Using GPAW 26.7.0 with r2SCAN, the band gap, volume per atom and minimum optical phonon frequency were calculated for 6 crystals that contain arsenic. The table below shows what came out.

| crystal | structure | band gap (eV) | volume per atom (Å³) | min. optical phonon at Γ (cm⁻¹) |
|---|---|---|---|---|
| NaAs3 | R-3m | 0.324 | 35.185 | -32.5 |
| Y4As2Se3 | P-6m2 | 0.000 | 27.714 | 28.1 |
| GaIn2As3 | Imm2 | 0.249 | 26.427 | 55.4 |
| NaYAsBr | P4/mmm | 0.234 | 25.180 | 70.7 |
| TaNbAs2 | Imm2 | 0.000 | 17.492 | 131.9 |
| B3As2P | Imm2 | 1.315 | 12.986 | 191.3 |

Among these crystals, the minimum optical phonon frequency is highest for B3As2P, where it reaches 191.3 cm⁻¹. It is lowest for NaAs3, at -32.5 cm⁻¹. A useful check is to rank the crystals by minimum optical phonon frequency and then by volume per atom. In this table, the second ranking is simply the first one turned around. A negative value in this phonon table should not be read as a real frequency below zero. It marks an imaginary frequency, which shows that the structure is not stable in this form.